Band gap, formation energy, effective electron mass and density of crystals of space group Cm from calculation

Below are the calculated band gap, formation energy, effective electron mass and density of 8 crystals of space group Cm. All values come from HSE06 calculations in the unnamed code.

```
crystal	band gap (eV)	formation energy (eV/atom)	electron mass (mₑ)	density (g/cm³)
Gd3GaO6	4.18	-2.988	0.430	6.82
Zn3CdHg2O6	1.81	-0.930	0.256	8.58
ZnAlCuSe3	1.74	-0.818	0.153	4.86
ZnCd3Hg2O6	1.47	-0.831	0.225	8.64
Cu2HgSiSeS3	1.46	-0.500	0.187	5.43
ZnCd2HgSe4	1.13	-0.665	0.091	6.07
CdCu2SnSeS3	1.08	-0.532	0.136	4.96
ZnHg3Se4	0.34	-0.437	0.035	7.34
```

In this set, Gd3GaO6 has the lowest formation energy, -2.988 eV/atom, and ZnHg3Se4 the highest, -0.437 eV/atom. As a tendency, the formation energy is lower for the crystals with a larger band gap. ZnAlCuSe3 does not follow this tendency: its band gap is larger than that of ZnCd3Hg2O6 (1.74 eV compared with 1.47 eV), yet its formation energy is higher (-0.818 eV/atom compared with -0.831 eV/atom).